**Computed density of states near the Fermi level and defect formation energy for a set of point defects in crystals that contain tellurium**

This table collects the density of states near the Fermi level and defect formation energy of 8 point defects in crystals that contain tellurium. The values come from rev-vdW-DF2 calculations carried out in VASP 6.6.1.

| crystal | crystal structure | defect | DOS within 0.4 eV of the Fermi level (states/eV per atom) | defect formation energy (eV) |
|---|---|---|---|---|
| NbWTe2Se2 | P3m1 | W vacancy, cell of 23 atoms | 0.677 | 2.9 |
| NbMoTe2Se2 | P-6m2 | Mo vacancy, cell of 23 atoms | 0.674 | 2.8 |
| TaWTe4 | P-6m2 | W interstitial, cell of 25 atoms | 0.542 | 2.5 |
| PtWTeS3 | P3m1 | S-on-Pt antisite, cell of 24 atoms | 0.382 | 0.7 |
| ZrPbTe3 | R3m | Zr vacancy, cell of 34 atoms | 0.366 | 3.5 |
| GaGe2SbTe5 | P3m1 | Ge-on-Sb antisite, cell of 36 atoms | 0.355 | 0.1 |
| HfMoTeSe3 | P3m1 | Te-on-Hf antisite, cell of 24 atoms | 0.344 | 3.5 |
| TaMoTeSe3 | P3m1 | Mo-on-Te antisite, cell of 24 atoms | 0.251 | 2.3 |

The highest density of states near the Fermi level in the table belongs to the W vacancy in NbWTe2Se2 (0.677 states/eV per atom), the lowest to the Mo-on-Te antisite in TaMoTeSe3 (0.251 states/eV per atom). Sorting by defect formation energy gives no consistent order in density of states near the Fermi level. For the 3 entries that contain tungsten, the mean density of states near the Fermi level comes to 0.534 states/eV per atom. For the rest it is 0.398 states/eV per atom. The defects are neutral. Their energies refer to atoms exchanged with the pure elements.